Table: density of states near the Fermi level and mean nearest-neighbour distance for crystals of space group P-6m2

Below are the density of states near the Fermi level and mean nearest-neighbour distance of 7 crystals of space group P-6m2. None of these numbers comes from experiment. They were all calculated in SIESTA at the RPBE level.

```
crystal     DOS within 0.2 eV of the Fermi level (states/eV per atom)  mean nearest-neighbour distance (Å)
Y6MgAg                                                            1.5                                3.424
Y6ZnAg                                                            1.2                                3.319
Nb2VN3                                                            0.1                                2.183
Rb4CuAsBr3                                                        0.3                                3.245
Rb4CuPBr3                                                         0.3                                3.193
KAgMo2C2                                                          0.7                                2.345
La2FeBiO6                                                         0.3                                2.221
```

There is a trend here. As the mean nearest-neighbour distance goes up, the density of states near the Fermi level tends to go up too. Expect some exceptions. The trend does not hold for every pair. Compare Rb4CuAsBr3 with KAgMo2C2. The mean nearest-neighbour distance of Rb4CuAsBr3 is 3.245 Å, that of KAgMo2C2 is 2.345 Å. But the density of states near the Fermi level of Rb4CuAsBr3 is lower, at 0.3 states/eV per atom against 0.7 states/eV per atom. For Y6MgAg the mean nearest-neighbour distance is 3.424 Å. No crystal in the table goes above that. For Nb2VN3 it is 2.183 Å, and none goes below.